### Worked example: elastic constant C11 and bulk modulus of crystals that contain tantalum

The table holds calculated elastic constant C11 and bulk modulus for 9 crystals that contain tantalum. The method was EAM, and the program was LAMMPS.

| crystal | C11 (GPa) | bulk modulus (GPa) |
|---|---|---|
| ZrTiTa12 (R-3) | 271.9 | 177.38 |
| TaAl6Cu (P4/mmm) | 105.5 | 86.87 |
| Ta2CoW (Heusler) | 200.2 | 168.46 |
| TaW7 (Pm-3) | 529.0 | 277.90 |
| Ta8Pt (I4/mmm) | 249.4 | 190.95 |
| Ta7Ag (Im-3m) | 225.5 | 167.96 |
| TaFe2 (cubic Laves) | 338.1 | 224.15 |
| Ta4Ag (I4/mmm) | 228.0 | 175.58 |
| TiTaFe2 (Heusler) | 201.6 | 166.52 |

There is a trend. A higher bulk modulus tends to go with a higher elastic constant C11. The trend fails for Ta2CoW and Ta7Ag. Their bulk modulus values are 168.46 GPa and 167.96 GPa. Their elastic constant C11 values are 200.2 GPa and 225.5 GPa. The elastic constant C11 of Ta2CoW is lower, although its bulk modulus is higher. Of all the crystals, TaW7 has the highest elastic constant C11. It is 529.0 GPa. At the other end stands TaAl6Cu, with 105.5 GPa.